Listed below are 9 crystals that contain germanium. Their minimum direct gap and effective electron mass were calculated in SIESTA with PBEsol+U. Crystal structures relaxed with PBEsol before these calculations. Mean atomic mass: from the formula, not from the calculations.

```
crystal             minimum direct gap (eV)  electron mass (mₑ)  mean atomic mass (u)
Si3GeO8 (C2)                           4.78                0.69                  23.7
Si3GeO8 (P2)                           4.12                0.42                  23.7
Ti3GeO8 (P2)                           2.73                1.37                  28.7
ZrGeO4 (P-4m2)                         0.99                0.25                  38.0
Zr3GeO8 (P-43m)                        4.03                2.06                  39.5
TiGe2SnO6 (P4mm)                       2.45                0.48                  40.8
GeSn3O8 (P2)                           1.06                0.16                  46.4
HfTiGe2O6 (P4/mmm)                     1.61                0.25                  46.8
Hf2SiGeO8 (I-4m2)                      4.77                0.56                  48.8
```

- Effective electron mass ranges from 0.16 mₑ for GeSn3O8 to 2.06 mₑ for Zr3GeO8.
- On the whole, the larger the minimum direct gap, the larger the effective electron mass.
- An exception is Si3GeO8 (C2): its minimum direct gap is larger than that of Zr3GeO8 (4.78 eV against 4.03 eV), yet its effective electron mass is smaller (0.69 mₑ against 2.06 mₑ).